Minimum direct gap, electron affinity and ionisation energy in films with (11-20) faces

What follows is a table of 15 films with (11-20) faces. For each, the minimum direct gap, electron affinity and ionisation energy come from calculations with r2SCAN, carried out in VASP. These calculations start from structures that had already been relaxed, using PBEsol rather than the method applied here.

| crystal | crystal structure | film | minimum direct gap (eV) | electron affinity (eV) | ionisation energy (eV) |
|---|---|---|---|---|---|
| TiTl2F6(11-20) | P-3m1 | 8.8 Å | 3.9 | 4.10 | 8.01 |
| BN(11-20) | wurtzite | 12.7 Å | 4.9 | 2.34 | 6.91 |
| AgBr(11-20) | wurtzite | 8.7 Å | 2.1 | 4.24 | 6.33 |
| Zn3CdHgS5(11-20) | R3m | 3.9 Å | 2.5 | 3.69 | 6.19 |
| MgZn3O4(11-20) | P3m1 | 4.9 Å | 2.3 | 3.68 | 6.01 |
| Al2SbP(11-20) | R3m | 4.1 Å | 2.2 | 3.66 | 5.79 |
| Hg5Se4S(11-20) | R3m | 4.3 Å | 1.4 | 4.13 | 5.54 |
| GaSbP6(11-20) | R3m | 7.3 Å | 0.7 | 4.54 | 5.20 |
| In2SbP(11-20) | P3m1 | 8.7 Å | 1.4 | 3.75 | 5.15 |
| Ga2AsN(11-20) | P3m1 | 7.1 Å | 0.9 | 4.29 | 5.14 |
| Pb2SeS(11-20) | R-3m | 4.2 Å | 2.1 | 3.03 | 4.98 |
| Pb5TeSe4(11-20) | R-3m | 8.7 Å | 1.3 | 3.64 | 4.89 |
| GeSn(11-20) | R-3m | 6.5 Å, H-capped | 1.3 | 3.70 | 4.82 |
| PbHCl(11-20) | P6_3/mmc | 5.9 Å | 1.0 | 3.34 | 4.34 |
| KZnP(11-20) | – | 8 Å, K at the surface | 1.8 | 2.15 | 3.97 |

The minimum direct gap and the ionisation energy are broadly linked, in that crystals with a larger minimum direct gap mostly show a higher ionisation energy. One exception is KZnP(11-20). Its minimum direct gap of 1.8 eV is larger than the 0.7 eV of GaSbP6(11-20), but its ionisation energy, at 3.97 eV, is lower than that of GaSbP6(11-20), at 5.20 eV. The largest minimum direct gap belongs to BN(11-20) (4.9 eV), while GaSbP6(11-20) has the smallest (0.7 eV).